Comparison of volume per atom, minimum optical phonon frequency and density of states near the Fermi level across crystals of space group P3m1

Calculations with r2SCAN in the unnamed code were carried out for 14 crystals of space group P3m1, and the resulting volume per atom, minimum optical phonon frequency and density of states near the Fermi level are tabulated below. Unlike the other columns, the mean atomic mass is obtained from the formula alone and was not calculated.

| crystal | volume per atom (Å³) | min. optical phonon at Γ (cm⁻¹) | mean atomic mass (u) | DOS within 0.2 eV of the Fermi level (states/eV per atom) |
|---|---|---|---|---|
| TiTaMo | 16.72 | 162.2 | 108.26 | 1.0 |
| CuAuPd2 | 14.86 | 53.2 | 118.34 | 0.7 |
| TiMoSi | 15.95 | 150.4 | 57.30 | 0.5 |
| TiMoC | 12.54 | 175.0 | 51.94 | 0.5 |
| InAuPtSn | 21.35 | 68.2 | 156.40 | 0.4 |
| InAgAuSn | 22.68 | 71.3 | 134.59 | 0.3 |
| InCuAuSn | 20.36 | 88.2 | 123.51 | 0.3 |
| AlInSbN | 21.57 | 64.8 | 69.39 | 0.2 |
| GaInAs2N4 | 13.78 | 77.0 | 48.80 | 0.1 |
| GaInSbP | 27.40 | 41.1 | 84.32 | 0.1 |
| Ga2InSb2P | 27.93 | 35.2 | 88.13 | 0.1 |
| AlGa2As2N | 18.37 | 59.0 | 55.05 | 0.0 |
| AlBSb2 | 23.60 | 57.2 | 70.33 | 0.0 |
| Al4PN3 | 12.47 | 111.5 | 22.62 | 0.0 |

The minimum optical phonon frequency and the volume per atom are seen to move in opposite directions in most cases, so that crystals with a higher minimum optical phonon frequency tend to show a smaller volume per atom. An exception to this is found in InAgAuSn and CuAuPd2. The minimum optical phonon frequency of InAgAuSn is higher (71.3 cm⁻¹ against 53.2 cm⁻¹), yet its volume per atom is larger, at 22.68 Å³ compared with 14.86 Å³.

The table may be divided into the 3 crystals that contain molybdenum and the others. The mean minimum optical phonon frequency is 162.5 cm⁻¹ in the first group and 66.1 cm⁻¹ in the second. At one end of the range lies TiMoC, whose minimum optical phonon frequency of 175.0 cm⁻¹ is the highest in the table. At the other end lies Ga2InSb2P, with 35.2 cm⁻¹.